Listed here are 9 crystals of space group P-3m1 that contain sulfur with their mean nearest-neighbour distance and formation energy, calculated with rVV10 in the unnamed code.

```
crystal,mean nearest-neighbour distance (Å),formation energy (eV/atom)
ZrHf3S8,2.5745,-1.700
W2Se3S,2.5308,-0.562
NbSn3S8,2.5625,-0.610
Mo3Se2S4,2.4802,-0.597
Ge3Se2S4,2.5053,-0.205
HfSn4S10,2.6116,-0.736
Y2S3,2.7362,-2.175
ZrSnS4,2.6049,-1.100
NbSn2S6,2.5798,-0.677
```

Crystals with a larger mean nearest-neighbour distance mostly have a lower formation energy. Compare HfSn4S10 and ZrHf3S8. The mean nearest-neighbour distance is 2.6116 Å for HfSn4S10 and 2.5745 Å for ZrHf3S8. The formation energy of HfSn4S10, -0.736 eV/atom, is nevertheless higher than that of ZrHf3S8, -1.700 eV/atom. Crystals that contain selenium (3 of them) have a mean formation energy of -0.455 eV/atom, compared with -1.166 eV/atom for the others.